Calculated net spin moment per atom, surface energy and density of states near the Fermi level of films with (010) faces that contain cobalt

I run PBEsol calculations in GPAW for 9 films with (010) faces that contain cobalt, and the table shows the resulting net spin moment per atom, surface energy and density of states near the Fermi level.

```
crystal	crystal structure	film	net moment per atom (μB)	surface energy (J/m²)	DOS within 0.2 eV of the Fermi level (states/eV per atom)
Co5Ir(010)	Cmmm	21.0 Å	1.36	3.066	1.47
Al3CoNiPt(010)	Amm2	4.1 Å	0.00	1.847	0.73
NaCoO2(010)	Pmmn	6.5 Å	0.50	0.427	0.65
CoNiCu(010)	Imm2	7.0 Å	0.77	2.424	1.20
FeCo(010)	Cmme	7.9 Å	2.19	2.673	1.13
Fe3Co(010)	Cmmm	5.9 Å	2.37	2.755	0.93
MnCoP(010)	Pnma	6.8 Å	0.96	2.551	0.67
MnCoSi(010)	Pnma	3.6 Å	1.47	2.511	0.83
FeCoB(010)	Ima2	7.5 Å	1.03	3.575	0.84
```

The surface energy is highest for FeCoB(010), at 3.575 J/m², and lowest for NaCoO2(010), at 0.427 J/m². The surface energy and the net spin moment per atom mostly go together. A higher surface energy usually comes with a larger net spin moment per atom. Against this tendency, FeCoB(010) has a higher surface energy than FeCo(010) (3.575 J/m² against 2.673 J/m²) and yet a smaller net spin moment per atom (1.03 μB against 2.19 μB). Averaged over the crystals that contain iron, 3 in all, the surface energy is 3.001 J/m². For the rest it is 2.138 J/m².